## Table: work function and density of states near the Fermi level of films that contain germanium

This table covers 11 films that contain germanium. It shows work function and density of states near the Fermi level. These were computed with PBE, using CP2K 2026.2. The atomic positions and cells were first relaxed with PBEsol.

```
crystal          crystal structure                    film  work function (eV)  DOS within 0.2 eV of the Fermi level (states/eV per atom)
PdGe(001)                     Pnma                  12.4 Å               4.200                                                      0.426
CoNiSiGe(010)               Pmc2_1                  17.4 Å               4.247                                                      0.358
TiTaSi2Ge2(110)               F222                   8.4 Å               4.288                                                      0.601
NiPdGe2(010)                Pmc2_1                  12.0 Å               4.310                                                      0.457
TiGeSb(100)                 P4/nmm                   5.5 Å               4.335                                                      0.889
Fe3Ge(111)              Cu3Au type                   8.3 Å               4.554                                                      0.660
Si3GeC2(100)                 I-4m2                   8.1 Å               4.641                                                      0.184
Si3GeC(010)                     Cm                   5.3 Å               4.665                                                      0.250
WSiGe(100)                       –  8 Å, Ge at the surface               4.864                                                      0.546
NiPd2IrGe2(100)             P4/nmm                   3.7 Å               4.883                                                      0.717
Si2GeC(100)                 Pmn2_1                   5.1 Å               4.931                                                      0.450
```

The work function ranges from 4.200 eV for PdGe(001) to 4.931 eV for Si2GeC(100). Knowing the work function of a crystal here does not help to guess its density of states near the Fermi level.